Below are 11 crystals that contain aluminium with their effective hole mass and mean nearest-neighbour distance, all calculated with LDA using the unnamed code.

```json
[
  {"crystal": "AlB3N4", "structure": "P-6m2", "hole mass (mₑ)": 1.3, "mean nearest-neighbour distance (Å)": 1.550},
  {"crystal": "MgZrAl2O6", "structure": "R32", "hole mass (mₑ)": 0.9, "mean nearest-neighbour distance (Å)": 1.889},
  {"crystal": "AlGa2N3", "structure": "P3m1", "hole mass (mₑ)": 0.6, "mean nearest-neighbour distance (Å)": 1.904},
  {"crystal": "LaNb2AlO8", "structure": "C2", "hole mass (mₑ)": 1.5, "mean nearest-neighbour distance (Å)": 1.906},
  {"crystal": "YScAl3GaN6", "structure": "C2", "hole mass (mₑ)": 0.5, "mean nearest-neighbour distance (Å)": 2.039},
  {"crystal": "Sc2AlInN4", "structure": "Pmmm", "hole mass (mₑ)": 0.4, "mean nearest-neighbour distance (Å)": 2.133},
  {"crystal": "Al6As3P2N", "structure": "Cm", "hole mass (mₑ)": 0.3, "mean nearest-neighbour distance (Å)": 2.215},
  {"crystal": "Al5As2P3", "structure": "R3m", "hole mass (mₑ)": 0.3, "mean nearest-neighbour distance (Å)": 2.369},
  {"crystal": "Al5As3P2", "structure": "R3m", "hole mass (mₑ)": 0.3, "mean nearest-neighbour distance (Å)": 2.386},
  {"crystal": "Al3As2P", "structure": "P3m1", "hole mass (mₑ)": 0.3, "mean nearest-neighbour distance (Å)": 2.393},
  {"crystal": "AlInP2", "structure": "R3m", "hole mass (mₑ)": 0.3, "mean nearest-neighbour distance (Å)": 2.404}
]
```

Split the table: 5 crystals contain phosphorus, with a mean effective hole mass of 0.3 mₑ. The others average 0.9 mₑ. As a tendency, the mean nearest-neighbour distance is smaller where the effective hole mass is larger. An exception: LaNb2AlO8 has a larger effective hole mass than MgZrAl2O6 (1.5 mₑ against 0.9 mₑ), and still its mean nearest-neighbour distance of 1.906 Å is larger than that of MgZrAl2O6, 1.889 Å.